The following table contains calculated values: the surface energy and mean nearest-neighbour distance of 10 films that contain silicon, obtained with PET-OMat-S in UPET.

```
crystal         crystal structure    film  surface energy (J/m²)  mean nearest-neighbour distance (Å)
Y2Si2O7(110)                 C2/m  16.3 Å                   0.92                                 1.75
PtSi4(101)                 P4/nbm   5.4 Å                   0.86                                 2.42
WMoSi4(010)                  Pmmn   7.9 Å                   2.19                                 2.55
TiMo2Si6(001)                C222  13.0 Å                   1.81                                 2.51
TiNbSiGe(010)                  Cm   3.6 Å                   1.54                                 2.55
TaSiC2(11-20)                P3m1   4.8 Å                   1.84                                 1.90
SiGe2Pb(11-20)                R3m   8.5 Å                   0.54                                 2.51
CoNiSiGe(010)              Pmc2_1  11.7 Å                   1.88                                 2.29
ZnSiSb2(11-20)               P3m1   4.3 Å                   0.33                                 2.54
TiPdSi2(010)               Pmc2_1   9.6 Å                   1.28                                 2.45
```

The surface energy does not follow the mean nearest-neighbour distance in any evident way here. Although the mean nearest-neighbour distance is almost equal for TiNbSiGe(010) (2.55 Å) and ZnSiSb2(11-20) (2.54 Å), the surface energy differs markedly, at 1.54 J/m² against 0.33 J/m².